## Fermi velocity and density of states near the Fermi level of crystals that contain copper

Using LAK in VASP, the Fermi velocity and density of states near the Fermi level were calculated for 17 crystals that contain copper, and the results are tabulated below. Structures come from an earlier relaxation with PBEsol. Mean atomic masses are given for reference and follow from the formulae.

```
crystal           mean Fermi velocity (×10⁵ m/s)  DOS within 0.2 eV of the Fermi level (states/eV per atom)  mean atomic mass (u)
Cu3Sn (Fm-3m)                             13.026                                                      0.198                 77.34
In2CuAg (Pmm2)                            10.185                                                      0.253                100.26
Cu3Au (P-6m2)                             10.881                                                      0.300                 96.90
ScCu2 (I4/mmm)                             5.547                                                      0.331                 57.35
InNiCuAg (Pmmm)                            6.666                                                      0.409                 86.23
CoCu (WC type)                             5.668                                                      0.438                 61.24
AlNiCu (I4mm)                              6.600                                                      0.443                 49.74
FeCoCuPd (Pmmm)                            4.112                                                      0.513                 71.19
NiCu2Pt (C2/m)                             5.185                                                      0.534                 95.22
TiCuRuW (P4mm)                             3.679                                                      0.558                 99.08
LaCu2 (P6/mmm)                             5.711                                                      0.573                 88.67
CuIrWMo (Pmm2)                             4.401                                                      0.599                133.89
AlCoNiCu (I-4m2)                           4.940                                                      0.625                 52.04
Cu2PtIr (R3m)                              3.686                                                      0.874                128.60
TiCu (R-3m)                                3.672                                                      1.090                 55.71
Ti2AlCu (P4/mmm)                           3.030                                                      1.117                 46.57
CuRu (WC type)                             3.846                                                      1.154                 82.31
```

- The highest density of states near the Fermi level belongs to CuRu and the lowest density of states near the Fermi level to Cu3Sn.
- As a tendency, a higher density of states near the Fermi level goes with a lower Fermi velocity.
- Compare AlNiCu with ScCu2: the density of states near the Fermi level is 0.443 states/eV per atom against 0.331 states/eV per atom, so higher for AlNiCu, while the Fermi velocity of AlNiCu is higher, 6.600 ×10⁵ m/s against 5.547 ×10⁵ m/s.
- Averaged over the 3 crystals that contain titanium, the density of states near the Fermi level is 0.922 states/eV per atom. The remaining crystals average 0.517 states/eV per atom.